### Formation energy, maximum zone-centre phonon frequency without LO shift and lattice parameter a for a set of crystals of space group I-4m2 that contain nitrogen

Calculated formation energy, maximum zone-centre phonon frequency without LO shift and lattice parameter a are given for 15 crystals of space group I-4m2 that contain nitrogen. The calculations used r2SCAN and were run in the unnamed code.

```
crystal    formation energy (eV/atom)  max. phonon at Γ, no LO shift (cm⁻¹)   a (Å)
AlGa4N5                       -0.8383                                 783.5  3.1640
Ga3In2N5                      -0.3738                                 669.6  3.3065
Al2In3N5                      -0.6288                                 709.2  3.3482
GaIn2As2N                     -0.1697                                 417.8  3.9616
Ti2Mo2CN                      -0.6599                                 738.7  4.2334
HfTi2MoN4                     -1.4882                                 584.5  4.3499
HfTi2TaN4                     -1.6956                                 583.3  4.3605
ZrHfTi2N4                     -1.8869                                 567.7  4.4227
ZrHf2TiN4                     -1.8901                                 550.4  4.4876
Zr2Mo2CN                      -0.5347                                 658.3  4.5001
Zr2HfTiN4                     -1.8944                                 540.6  4.5048
ZrHf2NbN4                     -1.7128                                 531.8  4.5150
Zr2HfNbN4                     -1.7208                                 523.6  4.5280
YSc2InN4                      -1.5111                                 520.8  4.6554
Y2ScInN4                      -1.4611                                 483.7  4.7724
```

Crystals with a larger lattice parameter a tend to have a lower maximum zone-centre phonon frequency without LO shift, though not in every case. A counterexample is Zr2Mo2CN against GaIn2As2N: its lattice parameter a is larger (4.5001 Å against 3.9616 Å), but its maximum zone-centre phonon frequency without LO shift of 658.3 cm⁻¹ is higher than the 417.8 cm⁻¹ of GaIn2As2N. The maximum zone-centre phonon frequency without LO shift ranges from 417.8 cm⁻¹ for GaIn2As2N to 783.5 cm⁻¹ for AlGa4N5.